Below are 14 crystals of space group Fm-3m with their maximum zone-centre phonon frequency without LO shift, effective electron mass and volume per atom. We computed them with PBEsol, using GPAW 26.7.0.

```
crystal	max. phonon at Γ, no LO shift (cm⁻¹)	electron mass (mₑ)	volume per atom (Å³)
Ba2HfPbO6	760.6	0.317	15.0
NaSbF6	627.7	0.875	18.4
K3Sb	117.2	0.121	36.6
TiGe2SnO6	879.1	0.287	12.1
Rb2GeF6	599.4	0.658	17.2
RbLi2BiI6	129.9	0.514	51.7
K2CuAsCl6	289.2	0.340	23.9
Ba2TiSnO6	746.8	0.474	13.3
Cs2SnBr6	207.0	0.344	35.1
Ag2SeBr6	237.3	0.237	26.9
BaSrTi2O6	787.1	0.554	12.3
Cs2SnF6	541.0	0.692	21.0
Cs2SnCl6	293.1	0.544	30.6
Ba2SrSO6	740.2	0.499	13.5
```

Where the maximum zone-centre phonon frequency without LO shift is higher, the volume per atom is usually smaller. Ba2HfPbO6 is an exception. Its maximum zone-centre phonon frequency without LO shift is higher than that of Ba2TiSnO6 (760.6 cm⁻¹ against 746.8 cm⁻¹), but its volume per atom is larger (15.0 Å³ against 13.3 Å³). Replacing one element by the next in its group lowers the maximum zone-centre phonon frequency without LO shift each time (Cs2SnF6 541.0 cm⁻¹, Cs2SnCl6 293.1 cm⁻¹, Cs2SnBr6 207.0 cm⁻¹). The maximum zone-centre phonon frequency without LO shift is highest for TiGe2SnO6, with 879.1 cm⁻¹, and lowest for K3Sb, with 117.2 cm⁻¹. The mean maximum zone-centre phonon frequency without LO shift is 782.8 cm⁻¹ for the 5 crystals that contain oxygen and 338.0 cm⁻¹ for the rest.